### Crystals of space group Pm-3m: band gaps

For 9 crystals of space group Pm-3m the band gaps were computed with PBE+D3(BJ), using GPAW 26.7.0, and the results are listed below. Before these calculations, the structures had been relaxed with a different method, PBEsol. Keep in mind that the average atomic mass is simply worked out from the formula and involves no calculation of the crystal.

\begin{tabular}{lrr}
\hline
crystal & mean atomic mass (u) & band gap (eV) \\
\hline
Sb & 121.76 & 0.00 \\
MgCd3O4 & 53.19 & 0.00 \\
Sn & 118.71 & 0.00 \\
Ca3BiAs & 80.83 & 0.00 \\
Ca3BiP & 72.04 & 0.18 \\
Ca3BiN & 68.64 & 0.36 \\
Li8Se3S & 27.04 & 3.68 \\
Li8SeS3 & 19.22 & 4.04 \\
Na3LiF4 & 18.99 & 6.70 \\
\hline
\end{tabular}

The band gap and the mean atomic mass broadly run in opposite directions here. A larger band gap usually means a lower mean atomic mass, though not in every case. Ca3BiP and MgCd3O4 are a case where the trend breaks. Although Ca3BiP has the larger band gap, at 0.18 eV versus 0.00 eV, its mean atomic mass is higher, at 72.04 u versus 53.19 u.

In Ca3BiN 0.36 eV, Ca3BiP 0.18 eV, Ca3BiAs 0.00 eV, where only one element moves down its group, the band gap goes down at each step. If you take only the 3 crystals that contain lithium, their mean band gap is 4.81 eV. For the others it is 0.09 eV.

Band gaps calculated with PBE+D3(BJ) are usually smaller than measured ones.